The gap between filled and empty levels and defect formation energy of point defects in crystals that contain selenium

Using VASP with PBE, the gap between filled and empty levels and defect formation energy were calculated for 7 point defects in crystals that contain selenium, and the table below gives the values.

| crystal | crystal structure | defect | gap between filled and empty levels (eV) | defect formation energy (eV) |
|---|---|---|---|---|
| MgZnSe2 | P3m1 | Se vacancy (next to 3 Mg and 1 Zn), cell of 35 atoms | 1.66 | 3.6 |
| LiGaSe2 | R3m | Ga-on-Li antisite, cell of 28 atoms | 0.14 | 1.5 |
| Zn3Cd2PbSe6 | Cm | Cd vacancy (site 2 of 2), cell of 35 atoms | 0.78 | 2.1 |
| Sn2SeS3 | Ima2 | H interstitial, cell of 25 atoms | 0.00 | 0.4 |
| Li2ZnSeO | P4/mmm | Se-on-Zn antisite, cell of 40 atoms | 0.02 | 2.7 |
| Cd2TeSe | P-4m2 | Cd-on-Te antisite, cell of 32 atoms | 0.51 | 2.2 |
| GaInCdSe4 | I-4 | Li interstitial, cell of 36 atoms | 0.00 | −1.0 |

- The 3 crystals that contain zinc have a mean gap between filled and empty levels of 0.82 eV, the others one of 0.16 eV.
- A tendency can be seen for the gap between filled and empty levels to be larger in crystals whose defect formation energy is higher.
- For the Se-on-Zn antisite in Li2ZnSeO and the Cd vacancy in Zn3Cd2PbSe6 the tendency does not hold. With 2.7 eV, the defect formation energy of the Se-on-Zn antisite in Li2ZnSeO is higher than the 2.1 eV of the Cd vacancy in Zn3Cd2PbSe6, yet its gap between filled and empty levels, 0.02 eV, is smaller than 0.78 eV.

The defects are neutral, and their energies are for atoms exchanged with the pure elements.